# Density of states near the Fermi level and Fermi velocity across crystals that contain hydrogen

Calculations with PBE in FLEUR MaX-R8.1 supplied the density of states near the Fermi level and Fermi velocity for the 15 crystals that contain hydrogen listed here. Before these calculations, the structures were relaxed with a different method, PBEsol. No calculation was needed for the mean atomic mass, which is fixed by the composition of each crystal.

| crystal | structure | mean atomic mass (u) | DOS within 0.2 eV of the Fermi level (states/eV per atom) | mean Fermi velocity (×10⁵ m/s) |
|---|---|---|---|---|
| GeH | P4_2/mmc | 36.82 | 0.3 | 11.312 |
| TlH | rock salt | 102.69 | 0.2 | 11.298 |
| LuH2 | fluorite | 59.00 | 0.2 | 7.234 |
| MoH2 | fluorite | 32.66 | 0.4 | 5.785 |
| NbH2 | fluorite | 31.64 | 0.3 | 5.525 |
| LaH2 | fluorite | 46.98 | 0.3 | 5.081 |
| MoH | P4_2/mmc | 48.48 | 0.5 | 5.053 |
| HfH2 | I4/mmm | 60.17 | 0.2 | 5.044 |
| NiH | rock salt | 29.85 | 0.4 | 4.264 |
| La2HC | R-3m | 72.71 | 0.4 | 4.169 |
| HfH2 | fluorite | 60.17 | 0.4 | 2.879 |
| ZrH2 | fluorite | 31.08 | 0.5 | 2.607 |
| TiH2 | fluorite | 16.63 | 0.6 | 1.934 |
| KPrH2 | P-3m1 | 45.51 | 1.6 | 1.134 |
| KErH2 | P-3m1 | 52.09 | 3.3 | 0.518 |

Of all the entries, GeH shows the highest Fermi velocity and KErH2 the lowest: 11.312 ×10⁵ m/s against 0.518 ×10⁵ m/s. As a rule, though not without exceptions, the Fermi velocity falls as the density of states near the Fermi level rises.

The trend fails for MoH2 against HfH2 (I4/mmm): MoH2 leads in density of states near the Fermi level (0.4 states/eV per atom against 0.2 states/eV per atom), but its Fermi velocity is higher (5.785 ×10⁵ m/s against 5.044 ×10⁵ m/s). Replacing one element by its heavier neighbours in the same group raises the Fermi velocity each time: TiH2 1.934 ×10⁵ m/s, ZrH2 2.607 ×10⁵ m/s, HfH2 (fluorite) 2.879 ×10⁵ m/s.